### Computed degree of spin polarisation near the Fermi level, net spin moment per atom and density of states near the Fermi level of crystals that contain iron

Using GPAW with revPBE, the degree of spin polarisation near the Fermi level, net spin moment per atom and density of states near the Fermi level were calculated for 9 crystals that contain iron, and the table below presents them side by side. It should be kept in mind that the geometries come from a prior relaxation with PBEsol.

```
crystal    structure  degree of spin polarisation (%)  net moment per atom (μB)  DOS within 0.2 eV of the Fermi level (states/eV per atom)
MnFeSb2O6         R3                           100.00                       0.1                                                       0.33
Sr2FeCuO6      Fm-3m                            37.58                       0.3                                                       0.42
FeCoNiPd        Pmmm                            58.15                       1.4                                                       0.66
Fe3SbO6           R3                            21.55                       0.4                                                       0.73
YScFe4         F-43m                            13.23                       0.9                                                       0.79
Fe3Co2Ni        Cmmm                            70.05                       2.0                                                       0.88
Fe3CoNiPt       P4mm                            63.04                       1.8                                                       0.91
FeCo6Pt       P4/mmm                            66.27                       1.6                                                       1.14
Fe2CoNi       P4/mmm                            74.83                       2.0                                                       1.15
```

The two ends of the table in density of states near the Fermi level are Fe2CoNi, with 1.15 states/eV per atom, and MnFeSb2O6, with 0.33 states/eV per atom, the former having the highest density of states near the Fermi level and the latter the lowest density of states near the Fermi level. The table suggests that the density of states near the Fermi level follows the net spin moment per atom in the same direction, so that a larger net spin moment per atom generally goes along with a higher density of states near the Fermi level.

Fe3Co2Ni and FeCo6Pt run against this tendency. Fe3Co2Ni has the larger net spin moment per atom (2.0 μB against 1.6 μB), while its density of states near the Fermi level of 0.88 states/eV per atom is lower than the 1.14 states/eV per atom of FeCo6Pt. Grouping the table in two, the 3 crystals that contain oxygen reach a mean density of states near the Fermi level of 0.49 states/eV per atom, and the other crystals one of 0.92 states/eV per atom.